**Calculated band gaps for crystals that contain aluminium**

For 11 crystals that contain aluminium, the band gaps given here were computed with PBE+D3(BJ), using GPAW. Structural relaxation was done separately, with r2SCAN, prior to the calculations reported here. The column of mean atomic masses is derived from the formulas and is independent of the calculations.

```
crystal             band gap (eV)  mean atomic mass (u)
ZnAl6Hg (P4/mmm)              0.0                    53
AlAgTe2 (I-42d)               1.2                    98
AlIn2Sb2As (F222)             0.0                    96
AlInSbAs (Pm)                 0.0                    85
AlGa2InSb4 (Pmm2)             0.2                    96
AlGaS3 (Cc)                   2.3                    39
Al2BAsP2 (Imm2)               1.0                    34
Al5GaSb6 (Cm)                 1.0                    78
Al2GaBAs4 (Cm)                0.3                    54
AlInAg2Te4 (I-4)              0.6                   108
Al2GaInSb2As2 (Pm)            0.0                    79
```

The band gap and the mean atomic mass show no clear relation in this table.